Crystals that contain aluminium, calculated shear modulus, volume per atom and formation energy

For 13 crystals that contain aluminium, the shear modulus, volume per atom and formation energy given below were calculated with MACE-MPA-0, using MACE.

| crystal | shear modulus (GPa) | volume per atom (Å³) | formation energy (eV/atom) |
|---|---|---|---|
| MgAl2O4 (spinel) | 99.16 | 9.700 | -3.13 |
| ScAlN2 (R-3m) | 135.67 | 9.981 | -1.55 |
| Al2PN (Pmn2_1) | 49.74 | 14.817 | -0.84 |
| Th2Al5Pt (Amm2) | 35.48 | 20.905 | -0.60 |
| NbAl5Co4 (P4/mmm) | 102.89 | 12.556 | -0.55 |
| AlCd2AgTe4 (P1) | 10.99 | 34.501 | -0.40 |
| Ta3AlC4 (Cmmm) | 167.10 | 10.930 | -0.37 |
| Zr2Al12WMo (Pmmm) | 85.76 | 15.842 | -0.35 |
| AlGa3InAs5 (C2) | 27.56 | 24.809 | -0.34 |
| Al2In2SbAs2P (P1) | 26.51 | 26.924 | -0.29 |
| TiAl3 (Pmm2) | 45.61 | 16.118 | -0.24 |
| BaSrAl8 (C2/m) | 28.15 | 22.928 | -0.23 |
| Al2In2Sb3N (Cmm2) | 15.60 | 26.365 | -0.11 |

Where the shear modulus is higher, the volume per atom is mostly smaller. Contrary to this tendency, the volume per atom of Ta3AlC4 (10.930 Å³) is larger than that of MgAl2O4 (9.700 Å³), even though the shear modulus of Ta3AlC4 (167.10 GPa) is higher than that of MgAl2O4 (99.16 GPa).